Calculated maximum atomic spin moment, distance to the site's neighbours and maximum gap near the Fermi level of point defects in crystals that contain oxygen

We consider 16 point defects in crystals that contain oxygen. For each of them, maximum atomic spin moment, distance to the site's neighbours and maximum gap near the Fermi level were calculated with PBE, using VASP 6.6.1.

| crystal | crystal structure | defect | max. spin moment of an atom (μB) | mean distance to neighbours (Å) | max. gap near the Fermi level (eV) |
|---|---|---|---|---|---|
| ZrHfGe2O8 | I-4 | Ga-doped, cell of 24 atoms | 0.10 | 1.88 | 3.92 |
| NaLiCl2O8 | Amm2 | Te-doped, cell of 24 atoms | 0.14 | 1.84 | 3.19 |
| YAlO3 | R-3c | 25% Ba | 0.20 | 2.57 | 4.65 |
| HfGeO4 | P6_3mc | Bi-doped, cell of 36 atoms | 0.20 | 2.10 | 3.28 |
| Al2CuAgO4 | P-6m2 | N-doped, cell of 32 atoms | 0.23 | 1.90 | 1.19 |
| Ca4ZnO5 | I4/m | 8.33% Ga | 0.28 | 2.40 | 1.64 |
| HfZn2SnO6 | R3 | 25% Ag | 0.35 | 2.22 | 1.69 |
| CeO2 | fluorite | 6.25% N | 0.41 | 2.38 | 1.37 |
| MgZnO2 | P3m1 | N-doped, cell of 32 atoms | 0.44 | 2.01 | 1.36 |
| Ta3NbO10 | Cm | 5% N | 0.46 | 2.02 | 0.96 |
| Y2O3 | P-3m1 | 5.56% N | 0.51 | 2.60 | 2.98 |
| MgZnH4O4 | – | Cu-doped, sheet, cell of 40 atoms | 0.63 | 2.15 | 0.99 |
| ZrHf3O8 | P-4m2 | 8.33% Ta | 0.69 | 2.01 | 3.90 |
| MgCdSn2O6 | R3 | V-doped, cell of 40 atoms | 0.87 | 1.98 | 1.81 |
| ZrTiO4 | P2_1 | V-doped, cell of 24 atoms | 0.95 | 2.06 | 1.64 |
| ScSbO4 | Cmmm | Mn-doped, cell of 24 atoms | 3.57 | 2.04 | 0.29 |

Plotting the maximum atomic spin moment against the distance to the site's neighbours would give a scattered picture. In this table the two show no clear connection.